Each row of the table is one of 9 point defects in crystals that contain silicon. The columns hold maximum shift of a host atom and maximum gap near the Fermi level. These were obtained from calculations with GFN1-xTB in tblite.

| crystal | crystal structure | defect | max. shift of a host atom (Å) | max. gap near the Fermi level (eV) |
|---|---|---|---|---|
| Si2GeN4 | Cc | Si interstitial, cell of 29 atoms | 0.8 | 2.20 |
| Si4Ge5Sn | I-4 | H interstitial, cell of 41 atoms | 0.5 | 0.47 |
| Si7SnC8 | Pm | Si vacancy (site 7 of 7), cell of 31 atoms | 0.5 | 1.38 |
| SiGe | C2/m | H interstitial, cell of 37 atoms | 0.4 | 0.29 |
| Si4PbC5 | R3m | C vacancy (site 2 of 5), cell of 29 atoms | 0.4 | 0.35 |
| Si5SnC6 | Cm | C vacancy (site 5 of 6), cell of 23 atoms | 0.3 | 0.44 |
| SiC | P3m1 | C vacancy (site 2 of 3), cell of 23 atoms | 0.2 | 0.23 |
| Si2Ge | C2/m | Si-on-Ge antisite (next to 1 Ge and 3 Si), cell of 24 atoms | 0.1 | 0.36 |
| SiGe3 | P-4m2 | Ge-on-Si antisite, cell of 32 atoms | 0.0 | 0.21 |

The maximum shift of a host atom is largest for the Si interstitial in Si2GeN4 (0.8 Å) and smallest for the Ge-on-Si antisite in SiGe3 (0.0 Å). Sorting by maximum shift of a host atom gives a rough picture of the maximum gap near the Fermi level. Crystals with a larger maximum shift of a host atom mostly also have a larger maximum gap near the Fermi level. Compare the H interstitial in SiGe with the Si-on-Ge antisite in Si2Ge. The maximum shift of a host atom is 0.4 Å for the H interstitial in SiGe and 0.1 Å for the Si-on-Ge antisite in Si2Ge, so it is larger for the H interstitial in SiGe. The maximum gap near the Fermi level is 0.29 eV for the H interstitial in SiGe and 0.36 eV for the Si-on-Ge antisite in Si2Ge, which is smaller for the H interstitial in SiGe.